# Densities of states near the Fermi level across crystals of four elements

For 10 crystals of four elements, we calculated the densities of states near the Fermi level. The calculations used WC and were carried out in FLEUR. The geometries used here were relaxed in advance with r2SCAN. The mean atomic mass is not a computed result. It follows directly from each formula.

```
crystal      structure  DOS within 0.2 eV of the Fermi level (states/eV per atom)  mean atomic mass (u)
GeBi2Te2Se2       R-3m                                                       0.42                129.10
VMoSi3Ge          Amm2                                                       0.37                 50.63
Zr2Ti2CN3         R-3m                                                       0.34                 41.53
Nb2Al3CuRu4       Amm2                                                       0.54                 73.46
ZrHfTa2Si4        Pmm2                                                       0.47                 92.99
LiMgAuSn         F-43m                                                       0.18                 86.73
Ni6Sn2BiSb        Pmm2                                                       0.54                 92.03
GeSb2Te2Se2       R-3m                                                       0.46                104.18
HfTiVN3           P3m1                                                       0.50                 53.22
Ti2TaAlRu4      P4/mmm                                                       0.19                 88.49
```

There is no clear link between the mean atomic mass and the density of states near the Fermi level in these crystals.